# Calculated surface energy, density of states near the Fermi level, work function and mean nearest-neighbour distance of films with (0001) faces

The following table gives calculated values of surface energy, density of states near the Fermi level, work function and mean nearest-neighbour distance for 10 films with (0001) faces. All values were obtained with PBEsol in the unnamed code.

| crystal | crystal structure | film | surface energy (J/m²) | DOS within 0.2 eV of the Fermi level (states/eV per atom) | work function (eV) | mean nearest-neighbour distance (Å) |
|---|---|---|---|---|---|---|
| MnFe2Ni9(0001) | P-3m1 | 18.2 Å | 2.444 | 0.8 | 5.201 | 2.45 |
| HfNi3(0001) | R-3m | 6.3 Å | 2.438 | 0.9 | 4.703 | 2.55 |
| Ni(0001) | R-3m | 12.0 Å | 2.261 | 1.8 | 5.225 | 2.43 |
| Ti(0001) | P6/mmm | 9.3 Å | 2.062 | 1.1 | 3.401 | 2.62 |
| TaGe2(0001) | P6_222 | 13.5 Å | 1.998 | 0.6 | 4.430 | 2.61 |
| InNi3(0001) | P6_3/mmc | 10.4 Å | 1.776 | 1.3 | 4.838 | 2.50 |
| HfSn2(0001) | P6_222 | 12.6 Å | 1.381 | 0.6 | 4.057 | 2.95 |
| Ga3Pt2(0001) | P-3m1 | 21.0 Å | 1.237 | 0.2 | 4.487 | 2.54 |
| Nb3S4(0001) | P6_3/m | 6.7 Å | 1.200 | 0.5 | 4.427 | 2.38 |
| Cu2Sn3(0001) | P6_3/mmc | 18.8 Å | 0.707 | 0.4 | 4.273 | 2.62 |

- At the extremes of the table are HfSn2(0001), whose mean nearest-neighbour distance of 2.95 Å is the largest mean nearest-neighbour distance listed, and Nb3S4(0001), whose mean nearest-neighbour distance of 2.38 Å is the smallest mean nearest-neighbour distance.
- The mean nearest-neighbour distance and the work function move in opposite directions in most cases, though not in every pair of crystals.
- HfNi3(0001) departs from this tendency. Its mean nearest-neighbour distance is larger than that of Nb3S4(0001) (2.55 Å against 2.38 Å), yet its work function is larger (4.703 eV against 4.427 eV).
- Ti(0001) and TaGe2(0001) have nearly the same mean nearest-neighbour distance, 2.62 Å and 2.61 Å, yet clearly different values of work function, 3.401 eV and 4.430 eV.